For 6 crystals that contain indium, volume per atom and effective hole mass as calculated with HSE06 using the unnamed plane-wave code.

```
crystal         volume per atom (Å³)  hole mass (mₑ)
ZnInAsSe (R3m)                26.065             0.2
Al5InP6 (C222)                21.277             0.3
InCuSeS (Cc)                  23.150             0.4
MgGaInS4 (R3m)                21.548             1.2
AlInSe2 (Pmmn)                24.778             0.2
InCuO2 (R-3m)                 13.713             2.4
```

The largest volume per atom belongs to ZnInAsSe at 26.065 Å³, the smallest volume per atom to InCuO2 at 13.713 Å³. Where volume per atom is larger, effective hole mass is mostly smaller. InCuSeS and Al5InP6 go against this. InCuSeS has the larger volume per atom (23.150 Å³ against 21.277 Å³) but a larger effective hole mass (0.4 mₑ against 0.3 mₑ). Crystals that contain selenium (3 of them) average 24.664 Å³ in volume per atom, against 18.846 Å³ for the others.